# Table: maximum shift of a host atom and defect formation energy of point defects in crystals that contain arsenic

This table holds maximum shift of a host atom and defect formation energy of 18 point defects in crystals that contain arsenic, each computed with PET-MAD-S 1.6 using UPET.

```
crystal        crystal structure                                                                                                         defect  max. shift of a host atom (Å)  defect formation energy (eV)
Al2GaAs2P                   P3m1                                                                              Li interstitial, cell of 25 atoms                          0.063                         −0.46
Ga2AsN                     P-4m2                                                                                   As vacancy, cell of 31 atoms                          0.504                         −0.11
In3AsP2                    P-3m1                                                                               P interstitial, cell of 25 atoms                          1.105                          0.99
B12BiSb2As3P6                 Pm                                                                      B vacancy (site 7 of 9), cell of 23 atoms                          0.255                          1.00
Ag3As                     P6_3cm                                                                                   As vacancy, cell of 23 atoms                          0.483                          1.00
Ta2AsP                      Imm2                                                                              Li interstitial, cell of 37 atoms                          0.189                          1.17
GaAlAs2                     C222                                                                              Cu interstitial, cell of 25 atoms                          0.115                          1.37
Sb3As                       R-3m                                         As vacancy, +1.5% biaxial strain in the (0001) plane, cell of 31 atoms                          0.320                          1.39
Al5InAs6                   P-3m1                                                                     As vacancy (site 3 of 3), cell of 35 atoms                          0.184                          1.63
Ga2In2AsN3                   R3m                                                                     N vacancy (next to 1 Ga), cell of 31 atoms                          0.225                          1.65
AlGaAsN                     P3m1                                                                                   Ga vacancy, cell of 35 atoms                          0.506                          1.84
AlGa5As4N2                  P3m1                                                              Ga-on-As antisite (site 3 of 4), cell of 48 atoms                          0.068                          1.88
CdPd5As                   P4/mmm                                                                            Cd-on-As antisite, cell of 28 atoms                          0.127                          1.91
Na2Re2AsP                   P4mm  Re-on-Na antisite (next to 4 As, 4 Na, 1 P and 4 Re), +3% biaxial strain in the (001) plane, cell of 24 atoms                          0.290                          3.19
Ga3In3As5P                    R3                                                                     As vacancy (site 3 of 3), cell of 23 atoms                          0.759                          3.28
RuAsP                     Pmn2_1                                                                            As-on-Ru antisite, cell of 24 atoms                          0.249                          3.62
Ga2InAs3                    Imm2                                                                                   Ga vacancy, cell of 29 atoms                          0.241                          3.66
CaPd2As2                  I4/mmm                                                                            As-on-Ca antisite, cell of 25 atoms                          0.208                          3.75
```

- The P interstitial in In3AsP2 has the largest maximum shift of a host atom (1.105 Å), the Li interstitial in Al2GaAs2P the smallest (0.063 Å).
- This table shows no consistent relation between the defect formation energy and the maximum shift of a host atom.
- With almost equal defect formation energy, 0.99 eV for the P interstitial in In3AsP2 and 1.00 eV for the B vacancy in B12BiSb2As3P6, the two still differ clearly in maximum shift of a host atom, at 1.105 Å and 0.255 Å.